## Young's modulus, longitudinal speed of sound and maximum zone-centre phonon frequency without LO shift in a set of crystals that contain germanium

This table gathers calculated Young's modulus, longitudinal speed of sound and maximum zone-centre phonon frequency without LO shift for 16 crystals that contain germanium. The calculations were done in SevenNet with SevenNet-0.

| crystal | Young's modulus (GPa) | longitudinal speed of sound (km/s) | max. phonon at Γ, no LO shift (cm⁻¹) |
|---|---|---|---|
| Si7Ge4C (Cm) | 84 | 5.763 | 595.5 |
| HfGeN2 (P4/mmm) | 186 | 5.723 | 315.6 |
| Si2GeSn3Se12 (P1) | 21 | 2.564 | 387.1 |
| Cs4TiGeCl12 (R-3m) | 7 | 2.052 | 328.8 |
| HfIn2GeO7 (Cm) | 101 | 5.112 | 909.1 |
| ZrHfGe2 (P4/mmm) | 85 | 4.183 | 236.1 |
| BaAl2AuGe (I4mm) | 45 | 3.369 | 251.3 |
| ZrHfGe2O8 (Cm) | 109 | 5.782 | 886.6 |
| Hf2GeSnO8 (P2/m) | 236 | 6.311 | 756.9 |
| Co2Ni2Si3Ge (Pm) | 122 | 5.920 | 373.6 |
| Zr3Ge3N8 (R3) | 92 | 6.071 | 757.7 |
| CoAg2GeSe4 (Pmn2_1) | 31 | 3.130 | 218.7 |
| GePb3Se4 (P4/mmm) | 59 | 3.185 | 154.1 |
| HfTiSiGeO8 (I-4m2) | 208 | 7.367 | 912.7 |
| Hf2SiGeO8 (P2/m) | 294 | 7.092 | 850.7 |
| Ti2MoGe2 (P4/mbm) | 122 | 5.456 | 268.6 |

As a rule of thumb for this table, the longitudinal speed of sound is higher in crystals whose Young's modulus is higher. HfGeN2 and Zr3Ge3N8 go against this. Although HfGeN2 has the higher Young's modulus of the two, 186 GPa against 92 GPa, its longitudinal speed of sound is lower, 5.723 km/s against 6.071 km/s. HfIn2GeO7 and Si7Ge4C are another exception: HfIn2GeO7 has the higher Young's modulus (101 GPa against 84 GPa), yet its longitudinal speed of sound is lower, at 5.112 km/s compared with 5.763 km/s. Taking only the 3 crystals that contain selenium, we get a mean longitudinal speed of sound of 2.960 km/s. The other crystals give 5.400 km/s.